Here are 12 crystals of space group I-4, and for each one we've got the density, band gap and volume per atom, computed with LDA using CP2K.

| crystal | density (g/cm³) | band gap (eV) | volume per atom (Å³) |
|---|---|---|---|
| GaInCu2Se4 | 5.825 | 0.000 | 22.359 |
| In2HgTe4 | 6.608 | 0.505 | 33.766 |
| AlGaCu2Te4 | 5.761 | 0.663 | 26.451 |
| GaAg2BSe4 | 6.055 | 0.776 | 20.984 |
| Ga2HgTe4 | 6.564 | 0.809 | 30.734 |
| ZnIn2Se4 | 5.632 | 0.829 | 25.730 |
| ZnCdGe2P4 | 4.555 | 1.098 | 20.365 |
| AlGaCu2S4 | 4.122 | 1.255 | 17.729 |
| YAlIn2N4 | 5.839 | 1.293 | 14.275 |
| Al2CdTe4 | 5.183 | 1.719 | 30.974 |
| MgAlGaSe4 | 4.270 | 2.135 | 24.272 |
| Al2HgS4 | 4.275 | 2.233 | 21.242 |

Of all the crystals listed, Al2HgS4 comes out with the largest band gap, 2.233 eV, while GaInCu2Se4 has the smallest, 0.000 eV. Density and band gap mostly pull in opposite directions in this table. Ga2HgTe4 and GaInCu2Se4 don't follow the trend. The density of Ga2HgTe4 is 6.564 g/cm³, that of GaInCu2Se4 5.825 g/cm³, yet Ga2HgTe4 has the larger band gap: 0.809 eV against 0.000 eV. YAlIn2N4 and ZnIn2Se4 don't follow it either: YAlIn2N4 has the higher density, 5.839 g/cm³ to 5.632 g/cm³ for ZnIn2Se4, but a band gap of 1.293 eV, which is larger than the 0.829 eV of ZnIn2Se4.

As a rule, LDA underestimates band gaps relative to measured values.